Crystals of three elements: shear modulus, volume per atom and elastic constant C33

Here we collect calculated shear modulus, volume per atom and elastic constant C33 for 11 crystals of three elements. The calculations used PET-OMat-S and were run in UPET 0.3.1.

```
crystal            shear modulus (GPa)  volume per atom (Å³)  C33 (GPa)
MnFe2Co (P3m1)                  129.15                  10.3        368
Nb4CrN5 (I4/mmm)                118.26                  10.7        486
Co8NiRu (P3m1)                   97.21                  11.2        333
Ti2RuSi2 (P4/mbm)                93.97                  14.7        195
Hf3Mo2N5 (R-3m)                  91.37                  11.1        446
TaAl10W (P312)                   89.75                  15.8        239
NbIn2Ni9 (P4/mmm)                76.84                  12.8        236
Co2AgRh (P3m1)                   64.53                  13.5        263
NbAl2Ni (I-4m2)                  46.13                  14.8        177
Zn4HgTe5 (I-4)                   19.26                  30.9         56
CeIrAs (P6_3/mmc)                18.99                  20.6        137
```

- The volume per atom and the elastic constant C33 tend to move in opposite directions here: a larger volume per atom usually comes with a lower elastic constant C33.
- TaAl10W and Ti2RuSi2 go against this trend. TaAl10W has the larger volume per atom of the two (15.8 Å³ against 14.7 Å³), yet its elastic constant C33 (239 GPa) is higher than that of Ti2RuSi2 (195 GPa).
- Nb4CrN5 has the highest elastic constant C33 in the table (486 GPa), and Zn4HgTe5 the lowest (56 GPa).